# Calculated values of shear modulus, lattice parameter a and elastic constant C44 across crystals with the Heusler structure

This data set lists the shear modulus, lattice parameter a and elastic constant C44 of 9 crystals with the Heusler structure, all calculated with PBEsol in Quantum ESPRESSO.

\begin{tabular}{lrrr}
\hline
crystal & shear modulus (GPa) & a (Å) & C44 (GPa) \\
\hline
LiAl2Rh & 64 & 5.98 & 104.39 \\
LiAlCu2 & 48 & 5.80 & 89.62 \\
LiGa2Rh & 42 & 5.98 & 86.69 \\
LiZnCu2 & 30 & 5.75 & 79.85 \\
HfZnCu2 & 48 & 6.08 & 75.45 \\
TiInAu2 & 25 & 6.55 & 69.81 \\
YAu2Sn & 18 & 6.92 & 39.04 \\
Ca2AgSb & 28 & 7.43 & 28.53 \\
Sr2AuP & 31 & 7.40 & 24.30 \\
\hline
\end{tabular}

The shear moduli and elastic constants C44 in the table broadly rise together, so that a crystal with a higher shear modulus usually also has a higher elastic constant C44. Set against TiInAu2, Sr2AuP breaks the pattern: with 31 GPa its shear modulus is higher than the 25 GPa of TiInAu2, but with 24.30 GPa its elastic constant C44 is lower than the 69.81 GPa of TiInAu2. The shear modulus ranges from 18 GPa for YAu2Sn up to 64 GPa for LiAl2Rh.